Each row of the table is one of 6 crystals of three elements, and the columns give its refractive index, volume per atom and minimum optical phonon frequency. The numbers were calculated in the unnamed code with PBE.

\begin{tabular}{lrrrr}
\hline
crystal & structure & long-wavelength refractive index & volume per atom (Å³) & min. optical phonon at Γ (cm⁻¹) \\
\hline
Na3TaSe4 & I-43m & 2.4 & 26.6 & 56 \\
ScAlP2 & P3m1 & 3.0 & 23.5 & 75 \\
AgBiO2 & P6\_3/mmc & 2.5 & 19.0 & 14 \\
K2SiF6 & Fm-3m & 1.4 & 15.8 & 26 \\
SnPN3 & Amm2 & 2.3 & 14.1 & -55 \\
CaLiF3 & cubic perovskite & 1.6 & 10.6 & -97 \\
\hline
\end{tabular}

The largest volume per atom here is that of Na3TaSe4, 26.6 Å³, and the smallest is that of CaLiF3, 10.6 Å³. As a rule, the volume per atom is larger where the minimum optical phonon frequency is higher. This is a tendency, not a strict law. ScAlP2 and Na3TaSe4 are an example where the tendency fails: the minimum optical phonon frequency of ScAlP2 is higher (75 cm⁻¹ against 56 cm⁻¹), and still its volume per atom, 23.5 Å³, is smaller than the 26.6 Å³ found for Na3TaSe4.

In the phonon table, a negative frequency stands for an imaginary one. If you see such a value, the structure is not stable in the form given here.